## Crystals of space group P3m1: minimum direct gaps

Table lists 16 crystals of space group P3m1 with minimum direct gaps, calculated with r2SCAN+rVV10 in VASP 6.6.1. Input structures: relaxed with r2SCAN+D3(BJ). Mean atomic mass is not a calculated result. It follows from the formula.

```
crystal     mean atomic mass (u)  minimum direct gap (eV)
Zr2HfSe3S3                  77.1                    1.532
WMoSe2S2                    83.6                    1.496
GaB3PN3                     21.9                    0.768
In8Te4Se3S                 106.1                    0.384
ZrSnSeS3                    64.2                    1.589
Al8Te4Se3S                  62.2                    1.626
Sn2SeS3                     68.8                    1.441
Ga8Te4Se3S                  83.6                    0.542
ZrTiSeS3                    52.4                    0.435
MoSeS                       69.0                    1.078
AlB3PN3                     16.6                    0.962
HfPtSe3S                   107.1                    1.258
Hf2Sn2SeS7                  74.8                    1.593
WMoTe2Se2                  115.5                    1.196
W2Mo2Se3S5                  79.7                    0.983
Ga4In4Se7S                  82.7                    0.931
```

In this set, mean atomic mass does not follow minimum direct gap in any clear way. Replacing one element down its group lowers the minimum direct gap each time: Al8Te4Se3S 1.626 eV, Ga8Te4Se3S 0.542 eV, In8Te4Se3S 0.384 eV.